# Band gap, ionisation energy and electron affinity of films with (100) faces that contain oxygen

This table gathers calculated band gap, ionisation energy and electron affinity for 13 films with (100) faces that contain oxygen. The calculations were done in SIESTA with PBE. We took the crystal structures as relaxed beforehand with PBEsol.

\begin{tabular}{lrrrrr}
\hline
crystal & crystal structure & film & band gap (eV) & ionisation energy (eV) & electron affinity (eV) \\
\hline
SiGeO4(100) & P-42\_1m & 6.5 Å & 2.97 & 8.372 & 5.399 \\
WO3(100) & P4/ncc & 7.9 Å & 1.62 & 8.349 & 6.730 \\
GaPO4(100) & I-4 & 4.9 Å & 3.09 & 8.136 & 5.050 \\
HfO2(100) & rutile & 7.2 Å & 3.83 & 7.418 & 3.585 \\
ZrGeO4(100) & Cmmm & 9.8 Å & 0.55 & 7.413 & 6.860 \\
TaNbO5(100) & Pmn2\_1 & 3.8 Å & 2.71 & 6.556 & 3.841 \\
GaInO3(100) & C2/m & 19.0 Å & 1.72 & 6.554 & 4.838 \\
YNbO4(100) & P2\_1 & 5.1 Å & 2.78 & 6.546 & 3.769 \\
SrCaTi2O6(100) & I-42m & 8.1 Å & 2.49 & 5.974 & 3.489 \\
Sc2O3(100) & C2/m & 10.8 Å & 3.44 & 5.749 & 2.307 \\
Y2O3(100) & C2/m & 11.3 Å & 3.71 & 4.925 & 1.220 \\
BaSrHf2O6(100) & I-42m & 5.8 Å & 3.96 & 4.563 & 0.601 \\
Si5S2O8(100) & – & 10 Å, S at the surface & 0.74 & 4.364 & 3.622 \\
\hline
\end{tabular}

- BaSrHf2O6(100) has the largest band gap here, 3.96 eV, while ZrGeO4(100) has the smallest band gap, 0.55 eV.
- As a rule of thumb for this table, the electron affinity is smaller in crystals whose band gap is larger.
- SiGeO4(100) and Si5S2O8(100) go against this. Although SiGeO4(100) has the larger band gap of the two, 2.97 eV against 0.74 eV, its electron affinity is larger, 5.399 eV against 3.622 eV.
- GaPO4(100) and SrCaTi2O6(100) are another exception: GaPO4(100) has the larger band gap (3.09 eV against 2.49 eV), yet its electron affinity is larger, at 5.050 eV compared with 3.489 eV.